# Crystals of space group P6/mmm: densities of states near the Fermi level

The densities of states near the Fermi level of 9 crystals of space group P6/mmm were calculated with WC in Elk and are listed below. The crystal structures were relaxed beforehand with PBEsol. The mean atomic mass follows directly from the formula and was not calculated.

```
crystal	DOS within 0.2 eV of the Fermi level (states/eV per atom)	mean atomic mass (u)
RhPb	0.36	155.1
LaCu5	0.65	76.1
YCu5	0.55	67.8
SrCu5	0.45	67.6
TaB2	0.32	67.5
HfB2	0.09	66.7
CaCu5	0.41	59.6
ZrB2	0.10	37.6
TiB2	0.13	23.2
```

Of all entries, LaCu5 has the highest density of states near the Fermi level and HfB2 the lowest: 0.65 states/eV per atom and 0.09 states/eV per atom. The mean atomic mass tends to be higher where the density of states near the Fermi level is higher. An exception: the density of states near the Fermi level of YCu5 is higher than that of RhPb (0.55 states/eV per atom against 0.36 states/eV per atom), but its mean atomic mass is lower (67.8 u against 155.1 u). Average density of states near the Fermi level of the 4 crystals that contain boron: 0.16 states/eV per atom. Of the others: 0.48 states/eV per atom. Down the group, the density of states near the Fermi level falls throughout: TiB2 0.13 states/eV per atom, ZrB2 0.10 states/eV per atom, HfB2 0.09 states/eV per atom.